For 11 crystals of space group Cm that contain tin, the volume per atom, density and formation energy come from calculations with PBE in VASP. The table collects them. The mean atomic mass comes from the formula, not from the calculations.

```
crystal       volume per atom (Å³)  density (g/cm³)  formation energy (eV/atom)  mean atomic mass (u)
Ge13Sn                       24.69             5.11                       0.017                  75.9
Si7Ge4Sn3                    24.30             4.12                       0.089                  60.2
Si5Sn7                       29.10             4.62                       0.141                  80.9
Ge3Sn8C3                     24.25             5.89                       0.713                  86.0
Si5Ge4SnC2                   18.59             4.27                       0.237                  47.8
Pt2Sn2SeS7                   23.37             5.51                      -0.383                  77.6
ZnCdSn3Se5                   26.14             5.90                      -0.423                  92.9
SiGe2Sn                      25.77             4.70                       0.066                  73.0
Si5Sn2Pb                     26.26             4.62                       0.240                  73.1
GeSnSb2Te4Se                 32.77             5.77                      -0.129                 113.8
Si3Ge5Sn2                    24.80             4.59                       0.061                  68.5
```

In general, a higher mean atomic mass goes with a higher density. Si5Sn7 and Ge13Sn go against this. Si5Sn7 has a higher mean atomic mass (80.9 u against 75.9 u), yet its density is lower (4.62 g/cm³ against 5.11 g/cm³). The lower density of Si5Sn7 comes from the room its atoms take up. Its volume per atom is 29.10 Å³, against 24.69 Å³ for Ge13Sn. This outweighs the higher atomic mass of Si5Sn7. The mean density is 4.49 g/cm³ for the 6 crystals that contain silicon, and 5.64 g/cm³ for the others.